LDA calculations in Quantum ESPRESSO gave the density and volume per atom listed here for 10 crystals that contain selenium.

| crystal | structure | density (g/cm³) | volume per atom (Å³) |
|---|---|---|---|
| In2Pt8Se | P4/mmm | 17.72 | 15.92 |
| PbSe | rock salt | 8.64 | 27.51 |
| ReMoSe2C2 | P2/m | 8.59 | 14.95 |
| Pb4Te2SeS | R3m | 8.53 | 29.09 |
| CrPdSeO | Cm | 7.78 | 13.52 |
| CdSe | WC type | 7.20 | 22.08 |
| HgCdSe2 | P-4m2 | 7.09 | 27.59 |
| AlAuSe2 | I-42d | 6.83 | 23.20 |
| Mn3SeS2 | Immm | 5.78 | 14.74 |
| Cd4PbSeS4 | I-4m2 | 5.49 | 26.13 |

The data gave no sign of a clear link between density and volume per atom. The relation used was density = 1.6605 × (mean atomic mass in u) / (volume per atom in Å³), which gives g/cm³.